The table lists the band gaps of 10 crystals of space group P-6m2 that contain oxygen, calculated with LDA in Quantum ESPRESSO. Before the calculations, the structures were relaxed using PBEsol. Values of the mean atomic mass follow from the composition and were not obtained from the calculations. These results do not indicate whether every listed crystal can be made. Some of the crystals exist only on paper.

| crystal | band gap (eV) | mean atomic mass (u) |
|---|---|---|
| Nb4P2O | 0.0 | 64.2 |
| Y2GaInO6 | 2.3 | 45.8 |
| MnGa2SiO6 | 0.0 | 31.8 |
| Cs6CuAuO2 | 1.5 | 109.0 |
| AlGaIn2O6 | 1.8 | 42.2 |
| V4P2O | 0.0 | 40.2 |
| Al2CO | 1.7 | 20.5 |
| K6CuAuO2 | 0.9 | 52.7 |
| La2MoN2O2 | 0.0 | 62.0 |
| Rb6CuAuO2 | 1.1 | 80.5 |

A clear trend of the mean atomic mass with the band gap is not found for these crystals. For K6CuAuO2 0.9 eV, Rb6CuAuO2 1.1 eV, Cs6CuAuO2 1.5 eV, where only one element changes down its group, the band gap becomes larger at every step.